LDA+SOC calculations in GPAW 26.7.0 gave the density of states near the Fermi level and Fermi velocity listed here for 11 crystals of two elements. The structures used here came from an earlier relaxation with r2SCAN. The mean atomic mass needed no calculation beyond the formula.

```
crystal               DOS within 0.2 eV of the Fermi level (states/eV per atom)  mean Fermi velocity (×10⁵ m/s)  mean atomic mass (u)
Zn2Ge (antifluorite)                                                       0.22                           10.31                  67.8
GaP (rock salt)                                                            0.53                            8.32                  50.3
NbW3 (Cmmm)                                                                0.41                            7.00                 161.1
NbMo3 (Cmmm)                                                               0.52                            6.98                  95.2
WMo (Cmme)                                                                 0.57                            6.79                 139.9
NbW (Cmme)                                                                 0.65                            5.92                 138.4
TaW (Cmme)                                                                 0.72                            5.45                 182.4
TiP (rock salt)                                                            0.67                            5.01                  39.4
NbRe3 (Cmmm)                                                               1.03                            4.78                 162.9
NiW (P4/mmm)                                                               0.92                            4.01                 121.3
Hf2Cu (I4/mmm)                                                             0.53                            3.83                 140.2
```

A tendency showed between density of states near the Fermi level and Fermi velocity: as one rose, the other mostly fell. Against this tendency, TaW had a higher density of states near the Fermi level than Hf2Cu (0.72 states/eV per atom and 0.53 states/eV per atom) but a higher Fermi velocity (5.45 ×10⁵ m/s and 3.83 ×10⁵ m/s). Of the crystals listed, NbRe3 had the highest density of states near the Fermi level, 1.03 states/eV per atom, and Zn2Ge the lowest density of states near the Fermi level, 0.22 states/eV per atom. A similar density of states near the Fermi level (0.52 states/eV per atom for NbMo3, 0.53 states/eV per atom for Hf2Cu) did not mean a similar Fermi velocity, which came out as 6.98 ×10⁵ m/s and 3.83 ×10⁵ m/s.